# Computed band gap and effective hole mass, crystals of two elements

The table below lists the band gap and effective hole mass of 7 crystals of two elements, which I calculated with PBEsol in CP2K. The structures were relaxed beforehand with PBE, not with the method used here. Mean atomic mass is taken from the formula and is not an output of the runs.

```
crystal,band gap (eV),mean atomic mass (u),hole mass (mₑ)
CaF2 (fluorite),6.920,26.02,1.961
NaS (P-62m),0.669,27.52,1.040
Si13Ge3 (Cm),0.576,36.44,0.190
Si13Ge3 (Pm),0.542,36.44,0.180
GaP (wurtzite),1.157,50.35,0.222
SiGe (C2/m),0.404,50.36,0.125
InP (wurtzite),0.376,72.90,0.095
```

On the whole, the band gap is larger where the effective hole mass is larger. An exception is NaS: its effective hole mass is larger than that of GaP (1.040 mₑ against 0.222 mₑ), yet its band gap is smaller (0.669 eV against 1.157 eV). Of all entries, CaF2 comes out with the largest effective hole mass (1.961 mₑ). The smallest effective hole mass is that of InP, at 0.095 mₑ.